Table of volume per atom, density and effective hole mass for crystals of space group I4/mmm

Here we list volume per atom, density and effective hole mass for 6 crystals of space group I4/mmm. The calculations used optB88-vdW and were run in CP2K. Mean atomic mass comes from the chemical formula, not from the calculations.

\begin{tabular}{lrrrr}
\hline
crystal & volume per atom (Å³) & density (g/cm³) & hole mass (mₑ) & mean atomic mass (u) \\
\hline
Li2CN2 & 11.8 & 1.512 & 1.139 & 10.8 \\
CaC2 & 15.9 & 2.236 & 2.849 & 21.4 \\
Ca2ZnN2 & 16.2 & 3.557 & 0.777 & 34.7 \\
Ba3Zr2O7 & 16.5 & 5.922 & 1.370 & 58.9 \\
BaO2 & 17.0 & 5.524 & 3.071 & 56.4 \\
Cd3Cl4F2 & 27.9 & 3.415 & 0.860 & 57.4 \\
\hline
\end{tabular}

BaO2 has the largest effective hole mass in the table, 3.071 mₑ. Ca2ZnN2 has the smallest effective hole mass, 0.777 mₑ. Knowing the effective hole mass of a crystal here does not help predict its density.